Mean nearest-neighbour distance and formation energy of crystals of space group Cm

Values of mean nearest-neighbour distance and formation energy for 8 crystals of space group Cm. They were calculated in VASP with LDA. Unlike the other columns, the mean atomic mass is derived from the formula.

```
crystal      mean nearest-neighbour distance (Å)  mean atomic mass (u)  formation energy (eV/atom)
Zr6HfCN6                                  2.2510                 58.71                     -2.0354
Hg4TeSe3                                  2.6505                145.86                     -0.1615
ScAl2N3                                   1.9054                 23.49                     -1.7609
Al2Ga3As3P2                               2.3723                 54.98                     -0.4122
LiSbSe2                                   2.6179                 71.66                     -0.6411
LiPSe2                                    2.3493                 48.96                     -0.5345
LiAsSe2                                   2.4591                 59.95                     -0.5763
Hg7Te5Se2                                 2.7145                157.15                     -0.1493
```

For formation energy, the top value is -0.1493 eV/atom, for Hg7Te5Se2. The bottom value is -2.0354 eV/atom, for Zr6HfCN6. A larger mean nearest-neighbour distance mostly goes with a higher formation energy in this table. LiSbSe2 goes against this: its mean nearest-neighbour distance is larger than that of Al2Ga3As3P2 (2.6179 Å against 2.3723 Å), yet its formation energy is lower (-0.6411 eV/atom against -0.4122 eV/atom).